Calculations with r2SCAN in VASP were carried out for 15 crystals of three elements. The table gives the resulting longitudinal speed of sound, elastic constant C12 and effective electron mass.

| crystal | structure | longitudinal speed of sound (km/s) | C12 (GPa) | electron mass (mₑ) |
|---|---|---|---|---|
| K3SeF | Pm-3m | 4.22 | 9.75 | 0.315 |
| Rb2SnCl6 | Fm-3m | 2.84 | 10.99 | 0.520 |
| Sc3GaH12 | R-3m | 5.86 | 18.15 | 1.107 |
| CuInS2 | P-4m2 | 4.83 | 38.01 | 0.081 |
| CsCdF3 | cubic perovskite | 4.33 | 39.41 | 0.421 |
| MgPbP2 | I-42d | 4.38 | 44.32 | 0.099 |
| GaInP2 | R3m | 5.46 | 45.58 | 0.109 |
| LaPtSb | half-Heusler | 3.70 | 58.19 | 0.029 |
| AlIn2N3 | I-4m2 | 6.54 | 62.92 | 0.120 |
| Al2PN | P-4m2 | 9.04 | 67.11 | 0.337 |
| ScPtSb | half-Heusler | 4.68 | 90.94 | 1.115 |
| CaSnO3 | R-3 | 6.57 | 127.39 | 0.384 |
| TiGeO3 | cubic perovskite | 8.15 | 127.90 | 0.291 |
| SiCO4 | F-43m | 11.65 | 161.90 | 0.661 |
| GeSnO4 | P-42_1m | 7.63 | 177.15 | 0.225 |

- Of the crystals in the table, SiCO4 has the highest longitudinal speed of sound (11.65 km/s) and Rb2SnCl6 the lowest (2.84 km/s).
- In most cases, a crystal with a higher longitudinal speed of sound also has a higher elastic constant C12.
- Sc3GaH12 and LaPtSb run against this tendency. Sc3GaH12 has the higher longitudinal speed of sound of the two (5.86 km/s against 3.70 km/s), yet its elastic constant C12 is lower (18.15 GPa against 58.19 GPa).
- The 4 crystals that contain oxygen have a mean longitudinal speed of sound of 8.50 km/s, the remaining ones a mean of 5.08 km/s.